# Volume per atom, density and band gap of crystals with the zinc-blende structure

Each row gives one of 12 crystals with the zinc-blende structure. The columns hold the volume per atom, density and band gap, as calculated with r2SCAN+rVV10 in VASP.

| crystal | volume per atom (Å³) | density (g/cm³) | band gap (eV) |
|---|---|---|---|
| HgTe | 36.06 | 7.6 | 0.00 |
| CdTe | 34.78 | 5.7 | 1.17 |
| InAs | 28.18 | 5.6 | 0.13 |
| ZnSe | 22.51 | 5.3 | 1.88 |
| InP | 25.48 | 4.8 | 1.07 |
| ZnS | 19.36 | 4.2 | 2.72 |
| GaP | 20.09 | 4.2 | 1.81 |
| AlAs | 22.70 | 3.7 | 1.74 |
| BN | 5.88 | 3.5 | 4.96 |
| AlN | 10.38 | 3.3 | 3.89 |
| SiC | 10.29 | 3.2 | 1.69 |
| NaI | 43.30 | 2.9 | 4.35 |

In this table, the band gap tends to be smaller where the density is higher. ZnS has a higher density than SiC, at 4.2 g/cm³ against 3.2 g/cm³. Yet its band gap is larger, at 2.72 eV against 1.69 eV. HgTe has the highest density in the table, at 7.6 g/cm³. NaI has the lowest, at 2.9 g/cm³.